Calculated minimum direct gap, ionisation energy and electron affinity of films with (010) faces

Using HSE06 in VASP, we obtain the minimum direct gap, ionisation energy and electron affinity of 12 films with (010) faces. The table below lists the results. For the structures, we rely on a prior relaxation with LDA.

```
crystal,crystal structure,film,minimum direct gap (eV),ionisation energy (eV),electron affinity (eV)
TiO2(010),Pnma,3.7 Å,5.192,8.911,3.7
NbAlO4(010),Cmmm,9.7 Å,2.894,8.121,5.2
SiSe2O6(010),P2_1/c,6.5 Å,3.799,7.864,4.1
KNO3(010),Pnma,10.6 Å,4.482,7.549,3.1
BiSeI(010),Pnma,4.2 Å,2.703,6.579,4.0
AlIn2As2P(010),Cm,4.1 Å,2.522,5.788,3.4
Os2P2NCl(010),Pc,5.6 Å,1.253,5.431,4.7
In3As2P(010),Imm2,12.7 Å,1.591,5.316,3.7
Sb4Te3S3(010),C2/m,8.1 Å,1.328,5.208,3.9
ScInCu2O4(010),C2/m,6.4 Å,2.127,5.180,3.1
Bi3SbTe5Se(010),Cm,8.6 Å,0.910,4.937,4.2
BaZn2As2(010),Pnma,8.4 Å,1.473,4.008,2.5
```

In most cases, a crystal with a larger minimum direct gap also has a higher ionisation energy. An exception is ScInCu2O4(010): its minimum direct gap of 2.127 eV is larger than that of Os2P2NCl(010) (1.253 eV), while its ionisation energy of 5.180 eV is lower than that of Os2P2NCl(010) (5.431 eV). For the crystals that contain oxygen, 5 in number, the mean minimum direct gap is 3.699 eV, while the remaining crystals average 1.683 eV.